# Calculation record: minimum optical phonon frequency, volume per atom and maximum zone-centre phonon frequency without LO shift of crystals of three elements

Calculations with PBE in VASP 6.6.1 gave the minimum optical phonon frequency, volume per atom and maximum zone-centre phonon frequency without LO shift of 8 crystals of three elements, which the table reports.

| crystal | min. optical phonon at Γ (cm⁻¹) | volume per atom (Å³) | max. phonon at Γ, no LO shift (cm⁻¹) |
|---|---|---|---|
| Ga2CdO4 (spinel) | 127 | 12.0 | 668.6 |
| GaB2As3 (Imm2) | 97 | 16.8 | 625.1 |
| LaPd2Ge2 (I4/mmm) | 43 | 19.8 | 215.6 |
| InCu7O4 (C2/m) | 34 | 14.8 | 626.4 |
| KSn3P3 (Pnma) | 14 | 29.5 | 317.0 |
| ZrSi7C8 (P3m1) | -38 | 11.2 | 910.1 |
| TiGeO3 (P4mm) | -94 | 13.3 | 838.3 |
| HfSiO4 (I4_1md) | -192 | 10.4 | 864.3 |

KSn3P3 shows the largest volume per atom in the table, 29.5 Å³. The smallest volume per atom, 10.4 Å³, belongs to HfSiO4. Crystals with a higher maximum zone-centre phonon frequency without LO shift tend to have a smaller volume per atom. The tendency does not hold for KSn3P3 compared with LaPd2Ge2. Although the maximum zone-centre phonon frequency without LO shift of KSn3P3 is higher, at 317.0 cm⁻¹ against 215.6 cm⁻¹, its volume per atom of 29.5 Å³ is larger than the 19.8 Å³ of LaPd2Ge2. For the 4 crystals that contain oxygen, the mean volume per atom is 12.6 Å³. The remaining entries average 19.3 Å³. In the table of phonon frequencies, a negative value stands for an imaginary mode. Such a mode shows that the structure is unstable as given.